# Table of formation energy and volume per atom for crystals of space group P3m1 that contain nitrogen

We ran PBEsol calculations in VASP 6.6.1 for 7 crystals of space group P3m1 that contain nitrogen. The table shows the resulting formation energy and volume per atom.

| crystal | formation energy (eV/atom) | volume per atom (Å³) |
|---|---|---|
| HfNb5CN5 | −1.26 | 10.7 |
| Hf2MoCN2 | −1.25 | 11.1 |
| Al2B2AsN3 | −0.72 | 10.3 |
| AlGa5PN5 | −0.59 | 12.4 |
| Al2B2SbN3 | −0.45 | 11.1 |
| InB5Sb4N2 | 0.46 | 15.9 |
| In2B4Sb5N | 0.51 | 19.8 |

Of all crystals in the table, In2B4Sb5N has the highest formation energy (0.51 eV/atom). HfNb5CN5 has the lowest formation energy (−1.26 eV/atom). Crystals with a higher formation energy tend to have a larger volume per atom as well.

Take Al2B2AsN3 and HfNb5CN5. The formation energy of Al2B2AsN3 is higher (−0.72 eV/atom vs. −1.26 eV/atom), but its volume per atom is smaller (10.3 Å³ vs. 10.7 Å³). This goes against the trend. Group the crystals by whether they contain antimony. The 3 that do have a mean formation energy of 0.17 eV/atom. Those that do not have a mean of −0.95 eV/atom.